# Calculated elastic constant C13 and volume per atom of crystals of two elements

For 9 crystals of two elements, we calculated elastic constant C13 and volume per atom with HISS in the unnamed code. The results are in the table.

| crystal | C13 (GPa) | volume per atom (Å³) |
|---|---|---|
| V2W (I4/mmm) | 243.6 | 13.798 |
| Pt3Re (I4/mmm) | 262.1 | 14.599 |
| ScCo (CsCl type) | 72.4 | 14.770 |
| NbAu3 (P4/mmm) | 148.8 | 17.348 |
| ScCu (CsCl type) | 52.6 | 17.418 |
| ZnS (wurtzite) | 46.8 | 19.600 |
| Lu2C (R-3m) | 20.0 | 20.893 |
| MgS (wurtzite) | 44.3 | 22.511 |
| Y2C (R-3m) | 22.8 | 23.050 |

Crystals with a larger volume per atom mostly have a lower elastic constant C13. Compare Pt3Re and V2W. Pt3Re has a larger volume per atom (14.599 Å³, against 13.798 Å³ for V2W), but a higher elastic constant C13 (262.1 GPa, against 243.6 GPa).